Calculated values of mean nearest-neighbour distance and density for 15 crystals of space group P2_1/c follow. Method: PET-MAD-S 1.6+D3(BJ). Program: UPET.

```
crystal   mean nearest-neighbour distance (Å)  density (g/cm³)
NaSb                                   3.0204            4.233
RbInBr4                                2.7456            4.250
InI3                                   2.7140            4.799
ZrS2                                   2.5325            4.193
Se3Cl2                                 2.3083            3.897
AuCl3                                  2.2881            4.927
CoP2                                   2.1868            5.235
HfO2                                   2.0704           10.142
LiAgF4                                 1.9019            4.171
ZnGeN2                                 1.8817            5.827
CuAgF4                                 1.8635            5.473
SnSiO4                                 1.8107            6.020
TeH3CCl3                               1.7535            2.752
HgH6C2                                 1.2026            4.001
H11C19                                 1.1559            1.272
```

Across these crystals, mean nearest-neighbour distance and density vary without a clear connection. The 3 crystals that contain carbon have a mean density of 2.675 g/cm³, the others one of 5.264 g/cm³. The highest density belongs to HfO2 (10.142 g/cm³), the lowest density to H11C19 (1.272 g/cm³).